# Calculated densities of states near the Fermi level of crystals that contain silicon

Here are the calculated densities of states near the Fermi level of 10 crystals that contain silicon. Method: PBEsol, run in FLEUR. Before the calculations, the structures were relaxed with PBE. The mean atomic mass is not a calculated result. It follows from the formula.

| crystal | DOS within 0.2 eV of the Fermi level (states/eV per atom) | mean atomic mass (u) |
|---|---|---|
| CePt2Si2 (P4/nmm) | 1.067 | 117 |
| TaNbSiGe (Pmmm) | 0.476 | 94 |
| TaW2Si6 (Fmmm) | 0.268 | 80 |
| HfTaSi4 (F222) | 0.231 | 79 |
| HfTi2TaSi4 (Pmm2) | 0.579 | 71 |
| Zr3CoNi2Si3 (P3m1) | 0.570 | 59 |
| WSiC2 (R3m) | 0.403 | 59 |
| Zr2TiNbSi4 (Pmmm) | 0.529 | 54 |
| VNiSi2Ge2 (F222) | 0.822 | 52 |
| TiSi (Pnma) | 0.313 | 38 |

CePt2Si2 has the highest density of states near the Fermi level, at 1.067 states/eV per atom. HfTaSi4 has the lowest density of states near the Fermi level, at 0.231 states/eV per atom. In this set, the mean atomic mass does not follow the density of states near the Fermi level in any clear way. For the 4 crystals that contain tantalum, the density of states near the Fermi level averages 0.389 states/eV per atom. The remaining crystals average 0.617 states/eV per atom.